This table lists the surface energy and mean nearest-neighbour distance of 10 films with (100) faces. All values were calculated with PET-OMAD-S in UPET 0.3.1.

| crystal | crystal structure | film | surface energy (J/m²) | mean nearest-neighbour distance (Å) |
|---|---|---|---|---|
| CdHg2Se2S(100) | Cmc2_1 | 6.4 Å | 0.2 | 2.553 |
| SnBi(100) | I-4m2 | 12.4 Å | 0.3 | 3.075 |
| Al4CuAu(100) | I422 | 9.2 Å | 1.2 | 2.513 |
| ZrPtGe2(100) | Pmn2_1 | 4.1 Å | 1.3 | 2.575 |
| ZrPtSi2(100) | Pmn2_1 | 6.1 Å | 1.4 | 2.526 |
| IrSbS(100) | Pmn2_1 | 5.8 Å | 1.4 | 2.346 |
| HfSi(100) | NiAs type | 9.4 Å | 1.8 | 2.643 |
| Al4RuMo(100) | Cmmm | 6.8 Å | 1.9 | 2.610 |
| ZrTiSi2(100) | Pmn2_1 | 9.2 Å | 2.0 | 2.501 |
| TiTaSi3Ge(100) | C2 | 6.4 Å | 2.1 | 2.550 |

Sorting by mean nearest-neighbour distance does not put the crystals in any recognisable order of surface energy. CdHg2Se2S(100) (2.553 Å) and ZrPtGe2(100) (2.575 Å) are close in mean nearest-neighbour distance, but their surface energies differ clearly, at 0.2 J/m² and 1.3 J/m².